Point defects in crystals that contain aluminium: calculated maximum atomic spin moment, change in volume per atom and distance to the site's neighbours

This table reports calculated maximum atomic spin moment, change in volume per atom and distance to the site's neighbours for 9 point defects in crystals that contain aluminium. The calculations used PBE in GPAW.

| crystal | crystal structure | defect | max. spin moment of an atom (μB) | change in volume (%) | mean distance to neighbours (Å) |
|---|---|---|---|---|---|
| AlN | wurtzite | C-doped, cell of 36 atoms | 0.17 | 1.0 | 1.97 |
| VAlO3 | R3c | Sn-doped, cell of 40 atoms | 1.93 | 1.8 | 2.08 |
| Al2O3 | R-3c | Cd-doped, cell of 40 atoms | 0.10 | 3.3 | 2.18 |
| AlFeCo2 | P4/mmm | 25% Ge | 2.86 | 0.4 | 2.49 |
| Al2CuRh | P4/mmm | 25% Fe | 0.25 | −1.8 | 2.53 |
| AlGaSbAs | Pmm2 | 12.5% Ti, −3% biaxial strain in the (001) plane | 0.61 | 0.7 | 2.60 |
| Al4Te2SeS | Pm | 6.25% Sn, +0.5% biaxial strain in the (100) plane | 0.15 | 1.5 | 2.74 |
| AlMo3 | Pm-3n | 25% Mn | 2.55 | −0.3 | 2.76 |
| V3Al | Pm-3n | Pb-doped, cell of 32 atoms | 0.00 | 1.9 | 2.83 |

The maximum atomic spin moment ranges from 0.00 μB for Pb-doped V3Al to 2.86 μB for AlFeCo2 with 25% Ge. A larger maximum atomic spin moment generally goes with a smaller change in volume per atom in this set. Sn-doped VAlO3 and C-doped AlN depart from this tendency. Sn-doped VAlO3 has the larger maximum atomic spin moment (1.93 μB against 0.17 μB), yet its change in volume per atom (1.8 %) is larger than that of C-doped AlN (1.0 %). A similar departure occurs for AlFeCo2 with 25% Ge and Al2CuRh with 25% Fe. Although AlFeCo2 with 25% Ge has the larger maximum atomic spin moment (2.86 μB, compared with 0.25 μB for Al2CuRh with 25% Fe), the change in volume per atom of AlFeCo2 with 25% Ge is larger, at 0.4 % against −1.8 %.